Crystals of space group P4/mmm and their densities

This table gives densities for 17 crystals of space group P4/mmm. The values are not measured. They were calculated with PBE, using the unnamed code. The column with the mean atomic mass was not calculated. It is obtained from the formula of each crystal.

```
crystal   mean atomic mass (u)  density (g/cm³)
TiC2                        24              2.3
Na3Sc                       28              1.5
Si5Br2                      43              3.2
GaP2                        44              3.5
ScBSbP3                     45              3.4
ScAlSbP3                    48              3.8
Ga3InP4                     56              5.1
ZnCu                        64              8.2
TaC2                        68              6.9
YSnSbC2                     71              5.3
ZnCd3SO                     75              5.4
Mo                          96              8.6
CsGa                       101              3.8
NaBi                       116              6.7
InSb5                      121              3.8
NiOs                       124             16.3
AuOs3                      192             21.1
```

Among these crystals, the density ranges from 1.5 g/cm³ for Na3Sc to 21.1 g/cm³ for AuOs3. In general, the mean atomic mass is higher where the density is higher, although there are exceptions. ZnCu and InSb5 do not follow this tendency. ZnCu has the higher density (8.2 g/cm³ against 3.8 g/cm³), but its mean atomic mass is lower (64 u against 121 u). At first it may seem odd that InSb5 has the heavier atoms but the lower density. Density, however, is the mean atomic mass divided by the volume per atom. The volume per atom of InSb5 is 52.5 Å³, against 13.0 Å³ for ZnCu, and this difference in volume is large enough to decide the comparison.